Here are 7 films with (110) faces. For each I give the work function and density of states near the Fermi level as I calculated them at the BLYP level with SIESTA 5.4.2. Before these calculations I had relaxed the crystal structures with PBEsol.

| crystal | crystal structure | film | work function (eV) | DOS within 0.2 eV of the Fermi level (states/eV per atom) |
|---|---|---|---|---|
| Al5Cu3Ru2(110) | C2/m | 11.9 Å | 3.930 | 0.38 |
| BaGe2(110) | I4_1/amd | 10.0 Å | 2.509 | 0.40 |
| HfN(110) | rock salt | 12.7 Å | 2.835 | 0.44 |
| Ni2AgSn(110) | Heusler | 4.3 Å | 3.993 | 0.53 |
| TiCu2Au(110) | P4/mmm | 4.5 Å | 3.819 | 0.91 |
| FePd(110) | P4/mmm | 5.7 Å | 4.123 | 1.00 |
| AlFe2Co(110) | P4/mmm | 5.8 Å | 4.035 | 1.06 |

I see a general trend: a larger work function usually comes with a higher density of states near the Fermi level. I'd point out Al5Cu3Ru2(110) and HfN(110) as a counterexample. Al5Cu3Ru2(110) has a work function of 3.930 eV and HfN(110) one of 2.835 eV, while their densities of states near the Fermi level are 0.38 states/eV per atom and 0.44 states/eV per atom, so the density of states near the Fermi level of Al5Cu3Ru2(110) is lower. Ni2AgSn(110) and AlFe2Co(110) have nearly the same work function (3.993 eV and 4.035 eV), but their densities of states near the Fermi level differ clearly: 0.53 states/eV per atom and 1.06 states/eV per atom. Of all the crystals here, FePd(110) has the largest work function, 4.123 eV, and BaGe2(110) the smallest work function, 2.509 eV.